Exercise: elastic constant C12, elastic constant C11 and volume per atom of crystals of space group Fm-3m that contain fluorine

This exercise uses calculated data for 12 crystals of space group Fm-3m that contain fluorine. The table gives elastic constant C12, elastic constant C11 and volume per atom, obtained with PET-OMat-S in UPET. Not every crystal in this list may be possible to make. Calculations of this kind do not answer that question. Some exist only on paper.

```
crystal,C12 (GPa),C11 (GPa),volume per atom (Å³)
VWCl2F6,64.3,26.49,15.16
VMoCl2F6,50.8,170.12,14.20
HfCoF6,30.6,180.86,16.62
ZrNiF6,29.0,195.29,16.48
MgMnF6,23.8,183.36,14.14
Na2NiF6,22.6,42.79,12.46
Tl2SiF6,16.1,27.70,17.97
K2SiF6,14.6,30.90,15.65
Rb2KScF6,12.7,69.54,19.33
CaMnF6,12.5,153.95,17.27
BaMnF6,10.7,106.37,21.89
ZrVF6,9.0,195.94,17.71
```

The elastic constant C12 and the volume per atom are roughly opposed here. A higher elastic constant C12 generally comes with a smaller volume per atom. An exception to the trend: VWCl2F6 has a higher elastic constant C12 than Na2NiF6 (64.3 GPa against 22.6 GPa), but a larger volume per atom (15.16 Å³ against 12.46 Å³). Of all the crystals, BaMnF6 has the largest volume per atom, with 21.89 Å³. At the other end stands Na2NiF6, with 12.46 Å³.